Elastic constant C12, elastic constant C11, density and elastic constant C13 calculated for crystals that contain tin

Using SevenNet with SevenNet-0, we calculated the elastic constant C12, elastic constant C11, density and elastic constant C13 of 11 crystals that contain tin. The table summarizes the values.

| crystal | structure | C12 (GPa) | C11 (GPa) | density (g/cm³) | C13 (GPa) |
|---|---|---|---|---|---|
| SiGe4SnN8 | R3m | 145 | 391.09 | 6.201 | 115.3 |
| MgZnGeSnO6 | R3 | 129 | 273.12 | 5.664 | 76.0 |
| ZnCuSn2O6 | R3 | 151 | 224.50 | 6.512 | 99.6 |
| MgZn2SnO4 | P-42m | 91 | 121.67 | 4.983 | 89.0 |
| Mg2SiSnP4 | I-4 | 54 | 93.77 | 2.833 | 51.1 |
| CoAu5Sn6 | P-3m1 | 72 | 90.77 | 10.772 | 67.2 |
| LuYSn6 | P4/mmm | 61 | 58.90 | 7.750 | 56.0 |
| LaLuSn6 | P4/mmm | 57 | 58.17 | 7.957 | 51.6 |
| Ge2Sn4Te5Se | P3m1 | 22 | 51.71 | 6.008 | 22.5 |
| CaTi2Sn2 | P4/nmm | 65 | 38.37 | 4.936 | 56.5 |
| Ba4TlCdSn2 | R-3m | 16 | 30.25 | 5.871 | 13.0 |

The highest density in the table belongs to CoAu5Sn6 (10.772 g/cm³), and the lowest belongs to Mg2SiSnP4 (2.833 g/cm³). The elastic constant C12 does not follow the density in any clear way across this set.